This table gives calculated band gap, minimum optical phonon frequency and electronic permittivity for 11 crystals of space group Cm that contain oxygen. All values come from r2SCAN calculations that we run in the unnamed plane-wave code.

| crystal | band gap (eV) | min. optical phonon at Γ (cm⁻¹) | electronic relative permittivity |
|---|---|---|---|
| Sc2SiSnO7 | 4.7 | 89.4 | 3.5 |
| NbAl2SbO8 | 3.8 | 120.7 | 3.7 |
| YAl2InO6 | 3.4 | -60.5 | 3.7 |
| ScAl2InO6 | 4.0 | 97.0 | 3.7 |
| CaMg2ZnCd2O6 | 1.8 | 64.9 | 3.8 |
| Sc2NbSbO8 | 3.8 | 75.4 | 4.0 |
| NbGa2SbO8 | 3.3 | 103.8 | 4.0 |
| YScO3 | 4.4 | 57.2 | 4.0 |
| ScGaO3 | 3.5 | 64.4 | 4.1 |
| ZrHfTi2O8 | 3.8 | 98.3 | 4.5 |
| HfTiO4 | 3.5 | 58.7 | 4.5 |

Of all the crystals here, NbAl2SbO8 shows the highest minimum optical phonon frequency, at 120.7 cm⁻¹, while YAl2InO6 shows the lowest minimum optical phonon frequency, at -60.5 cm⁻¹. The electronic permittivity does not follow the minimum optical phonon frequency in any clear way here. For the minimum optical phonon frequency, we find a mean of 100.0 cm⁻¹ among the 3 crystals that contain niobium and a mean of 58.7 cm⁻¹ among the others.

The table reports imaginary frequencies with a minus sign. Such a frequency tells us that this form of the structure is not stable.